**Results for gold vacancies: outward shift of the neighbours and maximum shift of a host atom**

The following table holds calculated values of the outward shift of the neighbours and maximum shift of a host atom for 9 gold vacancies. The calculations were done with PBEsol in VASP 6.6.1.

| crystal | crystal structure | defect | mean outward shift of neighbours (Å) | max. shift of a host atom (Å) |
|---|---|---|---|---|
| MgAu | CsCl type | Au vacancy, cell of 31 atoms | 0.0 | 0.03 |
| AuPd | R-3m | Au vacancy, −0.5% biaxial strain in the (0001) plane, cell of 31 atoms | -0.1 | 0.07 |
| Au3Pt | Cu3Au type | Au vacancy, cell of 31 atoms | -0.1 | 0.09 |
| Ni2AuSn | Heusler | Au vacancy, cell of 31 atoms | -0.1 | 0.06 |
| SrAu5 | P6/mmm | Au vacancy (6-fold site), cell of 35 atoms | -0.1 | 0.16 |
| Au5Sb | R32 | Au vacancy (next to 9 Au and 3 Sb), cell of 23 atoms | -0.1 | 0.29 |
| AuPt3 | C2/c | Au vacancy, cell of 31 atoms | -0.1 | 0.10 |
| MnAuSn | half-Heusler | Au vacancy, cell of 23 atoms | -0.2 | 0.26 |
| Au2PbP2 | Cmcm | Au vacancy (3-fold site), cell of 29 atoms | -0.2 | 1.04 |

Where the maximum shift of a host atom is larger, the outward shift of the neighbours is mostly smaller. This does not hold for the Au vacancy in Au5Sb and the Au vacancy in MnAuSn. The maximum shift of a host atom of the Au vacancy in Au5Sb is larger (0.29 Å against 0.26 Å), but its outward shift of the neighbours is larger, at -0.1 Å against -0.2 Å. The largest maximum shift of a host atom in the table is found for the Au vacancy in Au2PbP2 (1.04 Å), and the smallest for the Au vacancy in MgAu (0.03 Å).